**Table of effective hole mass and effective electron mass: crystals that contain titanium**

I ran PBE calculations in CP2K for 6 crystals that contain titanium and collected their effective hole mass and effective electron mass in the table below. Structure relaxation was done earlier, with PBEsol. Some of these crystals exist only on paper, and calculations of this kind cannot show which of them can be made.

\begin{tabular}{lrrr}
\hline
crystal & structure & hole mass (mₑ) & electron mass (mₑ) \\
\hline
Ti2SiSnO8 & Cmm2 & 1.9 & 1.5 \\
Ca2TiPtO6 & C2/m & 2.9 & 0.8 \\
ZrTi2Pb3O9 & P4/mmm & 0.4 & 0.7 \\
Zr2TiGeO8 & C2/m & 1.9 & 0.7 \\
BaSrHfTiO6 & Pmmm & 1.3 & 0.7 \\
BaTi2PbO6 & Fm-3m & 0.8 & 0.6 \\
\hline
\end{tabular}

Ti2SiSnO8 has the largest effective electron mass in the table, 1.5 mₑ, and BaTi2PbO6 has the smallest effective electron mass, 0.6 mₑ. Sorting by effective hole mass roughly sorts by effective electron mass too, since larger effective hole masses tend to come with larger effective electron masses. I note Ca2TiPtO6 against Ti2SiSnO8 as an exception: the effective hole mass is 2.9 mₑ vs. 1.9 mₑ, so the effective hole mass of Ca2TiPtO6 is larger, while its effective electron mass, 0.8 mₑ, is smaller than the 1.5 mₑ I get for Ti2SiSnO8.